# Calculated maximum atomic spin moment and density of states at the Fermi level for crystals of four elements

This file holds maximum atomic spin moment and density of states at the Fermi level for 6 crystals of four elements. The values come from PBEsol+U calculations run in VASP. The crystal structures were relaxed with PBEsol before these calculations. Note on mean atomic mass: it is derived from the formula alone.

| crystal | structure | max. spin moment of an atom (μB) | DOS at the Fermi level (states/eV per atom) | mean atomic mass (u) |
|---|---|---|---|---|
| La2TiGaO6 | P4/mmm | 0.61 | 0.30 | 49.14 |
| Pr2TiZnO6 | Fm-3m | 1.90 | 2.08 | 49.11 |
| Pr2TiCdO6 | Fm-3m | 1.92 | 2.39 | 53.81 |
| Pr2TiNiO6 | Fm-3m | 2.02 | 2.02 | 48.44 |
| Pr2TiMnO6 | Fm-3m | 3.72 | 1.39 | 48.06 |
| Gd2GaAu2Bi | P-6m2 | 7.01 | 0.56 | 164.52 |

In this table, the maximum atomic spin moment says little about the density of states at the Fermi level. Among these crystals, the maximum atomic spin moment of Gd2GaAu2Bi is largest, at 7.01 μB. The maximum atomic spin moment of La2TiGaO6 is smallest, at 0.61 μB.